This table lists the minimum direct gap, minimum optical phonon frequency and maximum zone-centre phonon frequency without LO shift of 10 crystals that contain lead. All values were calculated with PBE in CP2K.

| crystal | minimum direct gap (eV) | min. optical phonon at Γ (cm⁻¹) | max. phonon at Γ, no LO shift (cm⁻¹) |
|---|---|---|---|
| Pb4Se3S (P4/mmm) | 0.396 | -41 | 167.0 |
| Pb6SeS5 (C2/m) | 0.409 | 37 | 214.5 |
| HgPbS2 (R-3m) | 0.817 | 27 | 220.4 |
| CdPb5Te6 (C2/m) | 0.936 | 18 | 111.8 |
| CdPbTe2 (R3m) | 1.286 | 15 | 132.4 |
| LiRePb2O6 (Fm-3m) | 1.491 | -139 | 794.2 |
| CaTi2PbO6 (I-42m) | 1.835 | -163 | 772.8 |
| Zr2Pb3O7 (I4/mmm) | 2.035 | -107 | 667.6 |
| ZrTiPb2O6 (I4/m) | 2.256 | -90 | 763.1 |
| HfPbO3 (cubic perovskite) | 2.440 | -100 | 543.6 |

Crystals with a higher minimum optical phonon frequency tend to have a smaller minimum direct gap. The tendency does not always hold. For ZrTiPb2O6 the minimum optical phonon frequency is -90 cm⁻¹, for LiRePb2O6 it is -139 cm⁻¹. The minimum direct gap of ZrTiPb2O6 is 2.256 eV, which is larger than the 1.491 eV of LiRePb2O6.

HfPbO3 has the largest minimum direct gap in the table, at 2.440 eV. Pb4Se3S has the smallest minimum direct gap, at 0.396 eV. The mean minimum direct gap is 2.011 eV for the 5 crystals that contain oxygen. It is 0.769 eV for all the others. In the phonon table, watch for negative numbers. Each one stands for an imaginary frequency. If any appear, the structure is not stable in this form.